For 8 crystals of space group P3m1, the band gap, effective hole mass and effective electron mass were calculated with PBE using ABINIT. The results are collected in the following table. Mean atomic masses are also listed. They follow from the formula of each crystal rather than from the calculations.

| crystal | band gap (eV) | hole mass (mₑ) | mean atomic mass (u) | electron mass (mₑ) |
|---|---|---|---|---|
| Ga4As3P | 0.42 | 0.09 | 67 | 0.04 |
| MgZn2TeS2 | 0.48 | 0.27 | 58 | 0.15 |
| Y5GaN6 | 0.88 | 0.29 | 50 | 0.33 |
| AlGa2N3 | 2.17 | 0.59 | 35 | 0.21 |
| Na3Li3As2 | 0.65 | 0.29 | 30 | 0.10 |
| Sc5Al3N8 | 2.95 | 6.77 | 26 | 0.36 |
| GaAl3N4 | 3.21 | 0.72 | 26 | 0.27 |
| Al5Ga2BN8 | 2.95 | 0.73 | 25 | 0.31 |

The largest effective electron mass in the table belongs to Sc5Al3N8 (0.36 mₑ), whereas the smallest effective electron mass is found for Ga4As3P (0.04 mₑ). Crystals with a larger effective electron mass tend to have a larger effective hole mass as well, although the relation is not strict. The trend does not hold for all pairs. The effective electron mass of Y5GaN6 is larger than that of GaAl3N4 (0.33 mₑ against 0.27 mₑ), but its effective hole mass is smaller (0.29 mₑ against 0.72 mₑ). Taken as a group, the 5 crystals that contain nitrogen have a mean effective electron mass of 0.30 mₑ, against 0.10 mₑ for the rest of the table. It is usual for PBE to give band gaps below those found by measurement.